The table lists 9 crystals of three elements together with their elastic constant C12 and band gap, as calculated with PBE in VASP.

```json
[
  {"crystal": "PbAs2O6 (P-31m)", "C12 (GPa)": 100.98, "band gap (eV)": 2.12},
  {"crystal": "Mg3ZnSe4 (Pm-3m)", "C12 (GPa)": 37.74, "band gap (eV)": 0.00},
  {"crystal": "AlIn2As3 (P3m1)", "C12 (GPa)": 34.69, "band gap (eV)": 0.00},
  {"crystal": "Li3TlTe3 (Pm-3m)", "C12 (GPa)": 14.06, "band gap (eV)": 0.00},
  {"crystal": "Cs2SnF6 (P-3m1)", "C12 (GPa)": 15.27, "band gap (eV)": 5.32},
  {"crystal": "Ge2TeSe (R-3m)", "C12 (GPa)": 20.16, "band gap (eV)": 0.29},
  {"crystal": "AlCo3C (Pm-3m)", "C12 (GPa)": 123.61, "band gap (eV)": 0.00},
  {"crystal": "TaNbN (P4/nmm)", "C12 (GPa)": 170.77, "band gap (eV)": 0.00},
  {"crystal": "TiRuTe (half-Heusler)", "C12 (GPa)": 109.56, "band gap (eV)": 0.76}
]
```

As far as this table goes, the band gap and the elastic constant C12 look unrelated. None of the other crystals reaches the elastic constant C12 of TaNbN, which is 170.77 GPa, and none goes below that of Li3TlTe3, which is 14.06 GPa.